Elastic constant C11, Poisson's ratio and elastic constant C44 of crystals of two elements

The numbers in this table are calculated, not measured: elastic constant C11, Poisson's ratio and elastic constant C44 for 16 crystals of two elements, from SevenNet-l3i5 runs in SevenNet 0.13.0. The column for mean atomic mass is just taken from the formula, no calculation involved.

| crystal | structure | C11 (GPa) | mean atomic mass (u) | Poisson's ratio | C44 (GPa) |
|---|---|---|---|---|---|
| Li11Co2 | I-43m | 45.02 | 14.94 | 0.247 | 13.14 |
| YB6 | Pm-3m | 369.22 | 21.97 | 0.373 | 17.87 |
| ZnO | zinc blende | 161.01 | 40.69 | 0.369 | 63.38 |
| SrAl2 | cubic Laves | 80.99 | 47.19 | 0.305 | 20.18 |
| SnO2 | P3_221 | 22.04 | 50.24 | 0.303 | 6.80 |
| AlAs | zinc blende | 92.50 | 50.95 | 0.292 | 40.56 |
| NbC | rock salt | 652.38 | 52.46 | 0.263 | 120.93 |
| MoN | WC type | 481.23 | 54.98 | 0.365 | 82.04 |
| SnC | zinc blende | 182.50 | 65.36 | 0.282 | 92.80 |
| HfB2 | P6/mmm | 484.40 | 66.70 | 0.245 | 150.55 |
| Ca3In2 | P4/mbm | 50.06 | 69.97 | 0.323 | 19.06 |
| Mg2Pt | P6_222 | 111.07 | 81.23 | 0.380 | 13.70 |
| Ni3Pt | Cu3Au type | 279.47 | 92.79 | 0.339 | 101.62 |
| SnSe | rock salt | 109.75 | 98.84 | 0.306 | 11.96 |
| SnTe | rock salt | 107.16 | 123.16 | 0.261 | 11.67 |
| AlIr7 | I4/mmm | 437.15 | 171.57 | 0.355 | 142.76 |

The Poisson's ratio runs from 0.245 for HfB2 up to 0.380 for Mg2Pt. We see no clear connection between Poisson's ratio and elastic constant C11 for these crystals. The Poisson's ratio of NbC (0.263) is almost that of SnTe (0.261), while the elastic constant C11 is 652.38 GPa for NbC and 107.16 GPa for SnTe.